## Ionisation energy and electron affinity for single layers

This table holds 6 single layers. Its columns give the ionisation energy and electron affinity. All values came from RPBE calculations in GPAW.

```
crystal   ionisation energy (eV)  electron affinity (eV)
VTe2                       5.057                     4.7
WTeSe                      4.729                     3.6
MgPbO2                     4.519                     2.1
MnBi2Se4                   5.242                     4.6
MnBi2Te4                   4.790                     4.0
MnBi2S4                    5.644                     4.7
```

The ionisation energy ranged from 4.519 eV for MgPbO2 to 5.644 eV for MnBi2S4. Ionisation energy and electron affinity tended to rise together. A higher ionisation energy usually came with a larger electron affinity. Compare MnBi2Se4 with VTe2. The ionisation energy of MnBi2Se4 was 5.242 eV, that of VTe2 was 5.057 eV. The electron affinity came to 4.6 eV and 4.7 eV. So the electron affinity of MnBi2Se4 was smaller, against the tendency. The 3 crystals that contain manganese had a mean ionisation energy of 5.225 eV. The others averaged 4.768 eV.